**Calculated substitution energy and density of states near the Fermi level for point defects in crystals that contain ruthenium**

Below you'll find the substitution energy and density of states near the Fermi level of 8 point defects in crystals that contain ruthenium. Everything was calculated in CP2K at the PBE level.

| crystal | crystal structure | defect | substitution energy (eV) | DOS within 0.4 eV of the Fermi level (states/eV per atom) |
|---|---|---|---|---|
| Ta3Ru5B2 | P4/mbm | Ti-doped, cell of 40 atoms | -0.852 | 0.222 |
| Hf3Ru2 | P6_3/m | Co-doped, cell of 30 atoms | -0.275 | 0.864 |
| CoNiRuGe6 | P3m1 | In-doped, cell of 36 atoms | -0.179 | 0.427 |
| Zr4Pt3RuSi4 | Pm | As-doped, cell of 24 atoms | 0.350 | 0.464 |
| LuRu2Si2 | I4/mmm | Ge-doped, cell of 25 atoms | 0.760 | 0.479 |
| CoNi2RuSi8 | Cmmm | Cu-doped, cell of 24 atoms | 1.365 | 0.244 |
| Ru3Re | P6_3/mmc | Cd-doped, cell of 24 atoms | 2.296 | 0.869 |
| RuSi | CsCl type | Sn-doped, cell of 32 atoms | 2.571 | 0.173 |

There's no obvious trend connecting substitution energy with density of states near the Fermi level in these data. The highest density of states near the Fermi level in the table belongs to Cd-doped Ru3Re, at 0.869 states/eV per atom, and the lowest to Sn-doped RuSi, at 0.173 states/eV per atom. The 4 crystals that contain silicon have a mean density of states near the Fermi level of 0.340 states/eV per atom, the rest 0.596 states/eV per atom.

These are neutral defects, and any atom added or removed is exchanged with its pure element.